## Calculated density of states near the Fermi level and work function for films that contain copper

Recorded below are the density of states near the Fermi level and work function of 10 films that contain copper. Every value was calculated with r2SCAN+SOC using the unnamed plane-wave code. Geometries were taken from a prior relaxation with PBEsol.

```
crystal         crystal structure                     film  DOS within 0.2 eV of the Fermi level (states/eV per atom)  work function (eV)
ThCu2(10-11)                    –  10 Å, Cu at the surface                                                       0.76               3.203
ZrHfCu(100)                  I4mm                    4.7 Å                                                       1.27               3.551
ZrTaCu(100)                  I4mm                    5.8 Å                                                       1.01               4.103
ThCu2Ge2(100)                   –   8 Å, Cu at the surface                                                       0.47               4.114
Ti2CuAg(110)                 P4mm                    6.7 Å                                                       1.02               4.343
Al4CuW(110)                  Cmme                    4.5 Å                                                       0.53               4.370
ThCuAgGe2(100)                  –   8 Å, Ag at the surface                                                       0.50               4.377
InCuO2(11-20)                P3m1                    6.9 Å                                                       0.51               4.682
CuAuSb(010)                  Pmm2                   14.7 Å                                                       0.34               4.861
TlCu2Se2(100)              I4/mmm                    7.6 Å                                                       0.50               5.175
```

Sorting the table by density of states near the Fermi level shows the work function decreasing for the most part. A departure from this is found for InCuO2(11-20) and ThCu2Ge2(100). Although the density of states near the Fermi level of InCuO2(11-20) is higher (0.51 states/eV per atom versus 0.47 states/eV per atom), its work function is larger (4.682 eV versus 4.114 eV). No crystal in the table exceeds ZrHfCu(100) in density of states near the Fermi level (1.27 states/eV per atom), and none falls below CuAuSb(010) (0.34 states/eV per atom).